The table lists the volume per atom and density of 17 crystals that contain nickel, calculated with PBE in VASP. The mean atomic mass is not a calculated result. It follows directly from the formula.

\begin{tabular}{lrrr}
\hline
crystal & mean atomic mass (u) & volume per atom (Å³) & density (g/cm³) \\
\hline
Al2InNi (P2/m) & 56.87 & 16.96 & 5.6 \\
Al4NiAg3 (R-3m) & 61.28 & 15.72 & 6.5 \\
NiPtGe2 (Pmc2\_1) & 99.76 & 15.30 & 10.8 \\
NiPtRu2Si8 (R3m) & 56.72 & 15.03 & 6.3 \\
CoNiPt2Si8 (R3m) & 61.04 & 14.72 & 6.9 \\
MgMnNi4Sn2 (P4/mmm) & 68.93 & 14.31 & 8.0 \\
Al5NiCu4 (C2/m) & 44.78 & 13.86 & 5.4 \\
TiNi3Si3Ge (Pm) & 47.60 & 13.54 & 5.8 \\
VNiMo2Si2 (Pmma) & 59.62 & 13.51 & 7.3 \\
Zn4Ni3Pt (R3) & 79.08 & 13.24 & 9.9 \\
FeNi7Pt6 (P4/mmm) & 116.94 & 13.12 & 14.8 \\
TiCo2NiSi2 (Pmn2\_1) & 46.77 & 12.16 & 6.4 \\
Ni3Pd (Cmmm) & 70.62 & 12.15 & 9.7 \\
InFeNiO4 (R3m) & 41.91 & 11.93 & 5.8 \\
Fe4Ni (I4/mmm) & 56.41 & 11.68 & 8.0 \\
VNi3N (Pm-3m) & 48.21 & 10.92 & 7.3 \\
Li3MnNi3O8 (R-3m) & 25.32 & 9.25 & 4.5 \\
\hline
\end{tabular}

There is a tendency for the density to be higher when the mean atomic mass is higher. Al4NiAg3 and Fe4Ni go against this tendency. Al4NiAg3 has the higher mean atomic mass (61.28 u against 56.41 u), yet its density is lower: 6.5 g/cm³ against 8.0 g/cm³. The lower density of Al4NiAg3 compared with Fe4Ni comes from its larger volume per atom, 15.72 Å³ against 11.68 Å³. This outweighs the heavier atoms of Al4NiAg3. For the 5 entries that contain platinum, the mean density comes to 9.7 g/cm³. The other entries average 6.7 g/cm³.